Calculated mean nearest-neighbour distance, surface energy and work function of films that contain tin

The mean nearest-neighbour distance, surface energy and work function shown below were not measured but calculated, with PBE in the unnamed code, for 8 films that contain tin.

| crystal | crystal structure | film | mean nearest-neighbour distance (Å) | surface energy (J/m²) | work function (eV) |
|---|---|---|---|---|---|
| La2Sn(10-10) | P6_3/mmc | 9.8 Å | 3.182 | 0.82 | 3.179 |
| SnPb4S5(100) | I4/mmm | 6.3 Å | 2.748 | 0.50 | 3.893 |
| Si2Ge3Sn2C(010) | Cm | 3.9 Å | 2.235 | 0.40 | 4.511 |
| Si3SnC2(11-20) | P3m1 | 7.0 Å | 1.957 | 0.63 | 4.343 |
| ZrPtSn(110) | half-Heusler | 6.8 Å | 2.725 | 1.72 | 4.204 |
| Si2Ge3Sn6Pb(100) | C2 | 6.6 Å | 2.709 | 0.63 | 4.595 |
| Ti2NiSn(100) | Ama2 | 6.8 Å | 2.595 | 1.27 | 4.126 |
| InSn(10-10) | NiAs type | 15.9 Å | 3.077 | 0.40 | 3.996 |

Of all the crystals listed, Si2Ge3Sn6Pb(100) has the largest work function (4.595 eV) and La2Sn(10-10) the smallest (3.179 eV). As a rule of thumb for this table, a larger mean nearest-neighbour distance mostly comes with a smaller work function, even if not every pair of crystals follows it. Not every pair follows the trend, however. Si2Ge3Sn6Pb(100) has a larger mean nearest-neighbour distance than Si3SnC2(11-20), with 2.709 Å compared with 1.957 Å, but its work function of 4.595 eV is larger than the 4.343 eV of Si3SnC2(11-20). It can also help to split the table into groups. The 3 crystals that contain silicon have a mean work function of 4.483 eV, while the rest have a mean of 3.880 eV.